Calculations with PET-OMat-S in UPET 0.3.1 give the volume per atom, bulk modulus, lattice parameter b and transverse speed of sound of the 12 crystals of space group P1 that contain nitrogen listed in the table below.

```
crystal        volume per atom (Å³)  bulk modulus (GPa)  b (Å)  transverse speed of sound (km/s)
Si9Ge3N16                      11.2              201.62  7.921                               5.7
Mg4Si3GeN8                     11.1              163.01  5.371                               5.5
MgZn3Si4N8                     10.6              180.94  5.287                               5.1
Mg4SiGe3N8                     11.8              149.76  5.491                               4.7
MgZnSiGeN4                     11.3              166.03  5.412                               4.7
YSc2InN4                       12.7              167.94  6.594                               4.4
Mg4ZrSi2SnN8                   12.6              138.90  5.705                               4.4
Mg3ZnGe2Sn2N8                  13.1              131.70  5.730                               3.8
HfZn4Si2GeN8                   11.6              163.17  5.503                               3.7
Y2Ga9InN12                     13.1              142.58  6.726                               3.4
CrW4MoN6                       10.0              346.58  5.675                               3.2
ZnCd5W2N8                      15.3              113.69  6.043                               2.3
```

- The highest bulk modulus in the table belongs to CrW4MoN6 (346.58 GPa), the lowest to ZnCd5W2N8 (113.69 GPa).
- The volume per atom tends to run against the bulk modulus. Crystals whose bulk modulus is higher mostly show a smaller volume per atom, though not in every case.
- One departure from the rule is found in YSc2InN4, whose bulk modulus of 167.94 GPa is higher than the 163.01 GPa of Mg4Si3GeN8, while its volume per atom of 12.7 Å³ is larger than the 11.1 Å³ of Mg4Si3GeN8.

A word of caution is in order: the calculations do not establish that each of these crystals can be made, and some of them exist only on paper.